The following table gives the density and formation energy of 8 crystals that contain silver, as calculated with LDA in VASP 6.6.1.

| crystal | density (g/cm³) | formation energy (eV/atom) |
|---|---|---|
| InAg2Sb (Pmm2) | 9.1 | 0.11 |
| YAgSe2 (P3m1) | 6.0 | -1.20 |
| Al2Cu3Ag3 (Pmm2) | 8.6 | -0.09 |
| Al4Ni3Ag (Cmmm) | 6.6 | -0.54 |
| AgAuPd2 (Heusler) | 14.0 | -0.03 |
| TiAl2Ag (P4/mmm) | 5.7 | -0.35 |
| Ti3Cu2Ag (Pmmn) | 7.4 | -0.11 |
| GaAgTeO (R3m) | 7.5 | -0.46 |

The density and the formation energy tended to rise together: where the density was higher, the formation energy was usually higher as well. This did not hold for Al4Ni3Ag and TiAl2Ag. The density of Al4Ni3Ag, 6.6 g/cm³, exceeded that of TiAl2Ag, 5.7 g/cm³, but the formation energy of Al4Ni3Ag was lower, at -0.54 eV/atom against -0.35 eV/atom. The formation energy was highest for InAg2Sb, at 0.11 eV/atom, and lowest for YAgSe2, at -1.20 eV/atom.